This log entry collects the minimum optical phonon frequency, maximum zone-centre phonon frequency without LO shift and mean nearest-neighbour distance of 16 crystals of three elements, calculated at the LDA level in CP2K 2026.2.

| crystal | structure | min. optical phonon at Γ (cm⁻¹) | max. phonon at Γ, no LO shift (cm⁻¹) | mean nearest-neighbour distance (Å) |
|---|---|---|---|---|
| Ge4TeSe3 | R3m | 58.22 | 153.4 | 2.6496 |
| LaZnSb2 | P4/nmm | 56.19 | 159.2 | 2.9798 |
| Ga2InSb3 | I-4m2 | 43.45 | 215.0 | 2.6622 |
| ZrNiSn | half-Heusler | 204.19 | 232.7 | 2.6007 |
| Ge2SnS3 | Cm | 71.48 | 234.0 | 2.5284 |
| Zn4TeSe3 | P3m1 | 36.00 | 246.3 | 2.4420 |
| Mo4Te7Se | P3m1 | 17.56 | 315.2 | 2.6781 |
| GaAlAs2 | P3m1 | 63.77 | 362.8 | 2.4332 |
| As2Se2O | P4/nmm | -162.25 | 438.9 | 2.3381 |
| Si6GeSn5 | Cm | 28.75 | 473.2 | 2.4375 |
| Y2InN3 | P-3m1 | 97.06 | 570.7 | 2.3713 |
| CaIn2O4 | spinel | 87.13 | 597.0 | 2.1916 |
| Ni2BrN | P-4m2 | 96.75 | 619.7 | 1.9704 |
| Si2GeC | Pmm2 | 163.82 | 627.9 | 2.0617 |
| Ti3AlN | Pm-3m | 119.25 | 671.4 | 2.1926 |
| Al2PN | P-6m2 | -315.43 | 723.9 | 2.0890 |

Looking down the mean nearest-neighbour distance column, the values run from 1.9704 Å for Ni2BrN to 2.9798 Å for LaZnSb2. There is a general tendency for a larger mean nearest-neighbour distance to come with a lower maximum zone-centre phonon frequency without LO shift. An exception is Mo4Te7Se against ZrNiSn. Its mean nearest-neighbour distance is larger (2.6781 Å against 2.6007 Å), yet its maximum zone-centre phonon frequency without LO shift is higher (315.2 cm⁻¹ against 232.7 cm⁻¹). Also off the trend are Ti3AlN and Ni2BrN. The mean nearest-neighbour distance of Ti3AlN is larger (2.1926 Å against 1.9704 Å), while its maximum zone-centre phonon frequency without LO shift is higher than that of Ni2BrN (671.4 cm⁻¹ against 619.7 cm⁻¹).

In this table, a minus sign on a phonon frequency means that the frequency is imaginary, and with such a mode the structure cannot be stable in its present form.